### Computed ionisation energy and electron affinity across films that contain antimony

For each of 7 films that contain antimony, the table gives the ionisation energy and electron affinity as calculated with LDA in CP2K 2026.2. Before the calculations, the structures were relaxed using PBE.

<table>
<tr><th>crystal</th><th>crystal structure</th><th>film</th><th>ionisation energy (eV)</th><th>electron affinity (eV)</th></tr>
<tr><td>K2Pb2SbP(11-20)</td><td>P3m1</td><td>6.7 Å</td><td>3.662</td><td>3.151</td></tr>
<tr><td>In5Sb3As2(100)</td><td>I-4m2</td><td>4.6 Å</td><td>4.978</td><td>4.167</td></tr>
<tr><td>Al2Ga2SbAs3(11-20)</td><td>R3m</td><td>10.4 Å</td><td>5.012</td><td>4.359</td></tr>
<tr><td>AlGaInBSb4(010)</td><td>Cm</td><td>6.4 Å</td><td>4.978</td><td>4.952</td></tr>
<tr><td>Ge2Sb2Te5(010)</td><td>Cm</td><td>6.1 Å</td><td>4.834</td><td>4.128</td></tr>
<tr><td>Al5SbAs3P(11-20)</td><td>R3m</td><td>6.1 Å</td><td>5.228</td><td>5.119</td></tr>
<tr><td>AlBSbAs(11-20)</td><td>R3m</td><td>7.8 Å</td><td>4.824</td><td>4.520</td></tr>
</table>

On the whole, the ionisation energy rises with the electron affinity. For AlBSbAs(11-20) and In5Sb3As2(100) the order is different: AlBSbAs(11-20) has the larger electron affinity (4.520 eV versus 4.167 eV), while its ionisation energy (4.824 eV) is lower than that of In5Sb3As2(100) (4.978 eV). The ionisation energy of Al5SbAs3P(11-20) is the highest in the table, at 5.228 eV, and that of K2Pb2SbP(11-20) the lowest, at 3.662 eV. Crystals that contain aluminium (4 in the table) average 5.010 eV in ionisation energy, and the rest 4.491 eV.